### Point defects in crystals that contain selenium: calculated maximum atomic spin moment and gap between filled and empty levels

For 7 point defects in crystals that contain selenium, the table shows the maximum atomic spin moment and gap between filled and empty levels. These were obtained from B3LYP calculations in VASP. All structures had first been relaxed with r2SCAN.

| crystal | crystal structure | defect | max. spin moment of an atom (μB) | gap between filled and empty levels (eV) |
|---|---|---|---|---|
| Mg2SeS | P-4m2 | As-doped, cell of 32 atoms | 0.327 | 0.000 |
| BaAg2SnSe4 | I222 | Ag-on-Sn antisite, cell of 32 atoms | 0.155 | 0.907 |
| ZnAlInSe4 | I-4 | Cl-doped, cell of 35 atoms | 0.250 | 1.144 |
| Ga2CuAgSe4 | I-4 | Pd-doped, cell of 32 atoms | 0.579 | 1.281 |
| Zn4CdTe4Se | Imm2 | Sb-doped, cell of 50 atoms | 0.435 | 1.343 |
| NbCu3Se4 | P-43m | Re-doped, cell of 32 atoms | 1.306 | 1.628 |
| Tl3AsSe3 | R3m | Ti-doped, cell of 28 atoms | 0.771 | 1.645 |

In most cases, a larger maximum atomic spin moment goes with a larger gap between filled and empty levels. As-doped Mg2SeS and the Ag-on-Sn antisite in BaAg2SnSe4 go against this tendency. The maximum atomic spin moment of As-doped Mg2SeS is larger, 0.327 μB against 0.155 μB. Yet its gap between filled and empty levels is smaller, 0.000 eV against 0.907 eV.